# Crystals of three elements, effective electron masses

Computed with HLE16 (VASP): effective electron masses for 12 crystals of three elements. Relaxation was done separately, with HSE06. Mean atomic masses are from the formulas, not from the runs.

| crystal | structure | mean atomic mass (u) | electron mass (mₑ) |
|---|---|---|---|
| BeGeN2 | I-42d | 27.41 | 0.38 |
| B4SbP3 | I-42m | 32.24 | 0.35 |
| Si3Sn3N8 | Imm2 | 39.46 | 0.24 |
| Ge3Sn3N8 | Imm2 | 49.01 | 0.14 |
| InCuO2 | R-3m | 52.59 | 0.41 |
| TiNiGe | half-Heusler | 59.73 | 0.78 |
| BePbN2 | I-42d | 61.06 | 0.15 |
| Ag2SiSe3 | Cmc2_1 | 80.12 | 0.28 |
| BaPb3O4 | I4mm | 102.87 | 2.00 |
| ZnHgSe2 | Pna2_1 | 105.98 | 0.12 |
| CdCu2I4 | I-42m | 106.73 | 0.62 |
| CdAg2I4 | I-42m | 119.39 | 0.59 |

The largest effective electron mass belongs to BaPb3O4 (2.00 mₑ) and the smallest to ZnHgSe2 (0.12 mₑ). I see no consistent link between the effective electron mass and the mean atomic mass in these data.